### Table of bulk modulus, band gap and Young's modulus for crystals of space group Immm

The following table contains the bulk modulus, band gap and Young's modulus of 6 crystals of space group Immm. None of the values are measured. They were obtained from calculations with r2SCAN in the unnamed plane-wave code.

```
crystal   bulk modulus (GPa)  band gap (eV)  Young's modulus (GPa)
MoB4                  287.32            0.0                  588.9
Sc3Ga2N5              219.65            1.4                  302.8
VPd2                  213.06            0.0                  216.7
YSc2N3                193.98            0.4                  351.5
Li2PtO2               102.62            2.1                  124.2
InAs                   71.05            0.0                   84.5
```

Knowing the bulk modulus of a crystal in this table does not allow a reliable guess at its band gap.